# How crystals that contain oxygen differ in band gaps

Calculations with HSE06 in VASP give the band gaps of 13 crystals that contain oxygen, collected in the table below. Structural relaxation was done beforehand, with r2SCAN. Mean atomic mass comes straight from the formula rather than from the calculations.

```
crystal     structure  mean atomic mass (u)  band gap (eV)
PtO2         fluorite                  75.7          0.000
ReO3        ReO3 type                  58.6          0.000
BaCeO3           Pnma                  65.1          4.154
CaVAsO6            Cm                  29.1          3.872
WS2O           P6/mmm                  66.0          0.000
YScSi2O7         C2/c                  27.5          6.460
TaAlO4          P-4m2                  45.3          4.528
LuNbO4          P-4m2                  55.3          3.046
SrCa3O4         Pm-3m                  34.0          5.023
MgZn3O4            Pc                  35.6          3.090
LiLaHfTiO6      F-43m                  46.8          3.945
Sr2NbRuO6      P4/mmm                  46.5          0.000
LaTaSiGeO8      I-4m2                  45.7          4.618
```

By and large, the larger the band gap, the lower the mean atomic mass. The tendency has exceptions, among them BaCeO3 and Sr2NbRuO6. Although the band gap of BaCeO3 is larger, at 4.154 eV against 0.000 eV, its mean atomic mass is higher: 65.1 u against 46.5 u. With a band gap of 3.046 eV against 3.090 eV, LuNbO4 and MgZn3O4 are close in that respect. Their mean atomic masses are not, at 55.3 u and 35.6 u.

A word of caution: calculations like these do not show that each crystal can be made, and some have never existed outside of paper.